Data set: density, formation energy and lattice parameter a of crystals of space group R3m that contain arsenic

CP2K was used with PBE+D3(BJ) to calculate the density, formation energy and lattice parameter a of the 12 crystals of space group R3m that contain arsenic tabulated below. Please note that the mean atomic mass is fixed by the formula alone and is not one of the calculated quantities.

| crystal | density (g/cm³) | mean atomic mass (u) | formation energy (eV/atom) | a (Å) |
|---|---|---|---|---|
| Al5Sb4As | 4.14 | 69.7 | -0.15 | 4.29 |
| AlBAsN | 4.26 | 31.7 | -0.60 | 3.25 |
| Zn2AsBr | 4.67 | 71.4 | -0.39 | 4.15 |
| Al3Ga2BiAs4 | 4.91 | 72.9 | -0.26 | 4.11 |
| Ga5Sb3AsP | 5.21 | 82.0 | -0.16 | 4.20 |
| In5SbAs2P2 | 5.23 | 90.8 | -0.14 | 4.33 |
| Ga2In5SbAs6 | 5.42 | 91.8 | -0.16 | 4.29 |
| Ga5Sb4As | 5.42 | 91.1 | -0.14 | 4.29 |
| Ga2In2Sb3As | 5.49 | 101.2 | -0.09 | 4.42 |
| Ga2In5As6N | 5.52 | 84.1 | -0.09 | 4.14 |
| In5Sb4As | 5.54 | 113.6 | -0.07 | 4.58 |
| Ga3In2Bi2As3 | 6.21 | 108.2 | -0.02 | 4.29 |

In most cases, the entries with a higher mean atomic mass are also those with a larger lattice parameter a. The trend does not hold for Ga2In5As6N and Al5Sb4As. Although Ga2In5As6N has the higher mean atomic mass of the two (84.1 u versus 69.7 u), its lattice parameter a of 4.14 Å is smaller than that of Al5Sb4As (4.29 Å). At 4.58 Å, the lattice parameter a of In5Sb4As is the largest in the table, whereas that of AlBAsN, at 3.25 Å, is the smallest.